Films that contain nitrogen: computed band gap and ionisation energy

Listed here are the band gap and ionisation energy of 12 films that contain nitrogen. All values were obtained from TPSS calculations run in VASP. The crystal structures had been relaxed beforehand with PBE, a different method from the one used here.

| crystal | crystal structure | film | band gap (eV) | ionisation energy (eV) |
|---|---|---|---|---|
| NbN(110) | I4_1md | 5.1 Å | 0.188 | 2.9 |
| Ta2Nb3N5(100) | C2 | 5.2 Å | 0.150 | 3.2 |
| SrSnN2(100) | P4/nmm | 4.0 Å | 0.516 | 3.4 |
| ScInN2(001) | – | 9 Å, In at the surface | 0.402 | 3.9 |
| HfGeN2O(010) | Cc | 12.5 Å | 1.970 | 4.5 |
| MgSiN2(110) | I-42d | 4.9 Å | 2.094 | 5.0 |
| AlGaIn2N4(11-20) | P3m1 | 5.1 Å | 0.681 | 5.1 |
| Al2Ga3SbN6(100) | – | 10 Å, Sb at the surface | 2.291 | 5.1 |
| HgGeAsN(11-20) | P3m1 | 7.7 Å | 1.004 | 5.2 |
| ScAlN2(001) | – | 9 Å, Al at the surface | 0.558 | 5.4 |
| Ga4AsP2N(100) | – | 8 Å, N at the surface | 1.467 | 5.4 |
| AlN(10-10) | wurtzite | 13.5 Å | 2.795 | 5.6 |

Where a crystal has a higher ionisation energy than another, its band gap is in most cases larger as well. A counterexample is given by ScAlN2(001) and MgSiN2(110). Although ScAlN2(001) has the higher ionisation energy (5.4 eV against 5.0 eV), a smaller band gap is obtained for it (0.558 eV against 2.094 eV). The largest band gap in the table is found for AlN(10-10) (2.795 eV), and the smallest band gap for Ta2Nb3N5(100) (0.150 eV).